We ran PBEsol calculations in Quantum ESPRESSO 7.5 for 14 crystals of space group C2/m, and the table shows the resulting density of states near the Fermi level, formation energy and mean nearest-neighbour distance. The mean atomic mass column needs no calculation of its own, since the formula fixes it.

| crystal | DOS within 0.2 eV of the Fermi level (states/eV per atom) | formation energy (eV/atom) | mean nearest-neighbour distance (Å) | mean atomic mass (u) |
|---|---|---|---|---|
| Au4Pd | 0.33 | -0.0573 | 2.8195 | 178.9 |
| CuAu3Sn4 | 0.32 | -0.1787 | 2.7082 | 141.2 |
| W2Mo5 | 0.56 | -0.0055 | 2.7110 | 121.1 |
| Cd2Ge3 | 0.44 | 0.2166 | 2.7301 | 88.5 |
| CsLaNi4As4 | 0.68 | -0.5251 | 2.4964 | 80.6 |
| BaNi2GeAs | 0.65 | -0.5773 | 2.5160 | 80.5 |
| Fe4Ni3Pt | 0.60 | -0.1001 | 2.4883 | 74.3 |
| SrCaNi4As4 | 0.51 | -0.6801 | 2.4989 | 66.2 |
| ZrHfMo2C4 | 0.32 | -0.5179 | 2.2058 | 63.7 |
| Zr2HfTiN4 | 0.36 | -1.9392 | 2.1977 | 58.1 |
| TaNbAl6 | 0.14 | -0.3782 | 2.7016 | 54.5 |
| LiCuAgS2 | 0.25 | -0.2699 | 2.4148 | 48.5 |
| Sr2ScRuO6 | 0.23 | -2.5884 | 2.0683 | 41.7 |
| Li4Mg | 0.50 | -0.0230 | 2.8718 | 10.4 |

As a rule of thumb for this set, the larger the mean nearest-neighbour distance, the higher the formation energy, with some exceptions. An example that goes the other way: the mean nearest-neighbour distance of BaNi2GeAs (2.5160 Å) is larger than that of LiCuAgS2 (2.4148 Å), and still BaNi2GeAs has a lower formation energy, -0.5773 eV/atom compared with -0.2699 eV/atom. Of all entries, Sr2ScRuO6 has the smallest mean nearest-neighbour distance and Li4Mg the largest, at 2.0683 Å and 2.8718 Å respectively.